**The electron affinity, ionisation energy and mean nearest-neighbour distance of films with (11-20) faces that contain phosphorus**

In this table you will find 7 films with (11-20) faces that contain phosphorus. I computed their electron affinity, ionisation energy and mean nearest-neighbour distance with PBEsol, running VASP 6.6.1.

| crystal | crystal structure | film | electron affinity (eV) | ionisation energy (eV) | mean nearest-neighbour distance (Å) |
|---|---|---|---|---|---|
| Al2InAsP2(11-20) | P3m1 | 8.0 Å | 4.23 | 5.40 | 2.40 |
| GaInAsP(11-20) | – | 8 Å, As at the surface | 3.82 | 5.23 | 2.42 |
| In5Sb3AsP(11-20) | R3m | 4.5 Å | 3.71 | 4.98 | 2.64 |
| RbBa2PCl2(11-20) | P-6m2 | 8.9 Å | 1.83 | 2.77 | 3.06 |
| Ga3SbAsP(11-20) | P3m1 | 8.1 Å | 4.07 | 4.88 | 2.42 |
| Al2InBP4(11-20) | P3m1 | 5.6 Å | 4.81 | 5.03 | 2.21 |
| AlGa2AsP2(11-20) | P3m1 | 7.8 Å | 4.27 | 5.36 | 2.35 |

Where the electron affinity is larger, the mean nearest-neighbour distance is mostly smaller.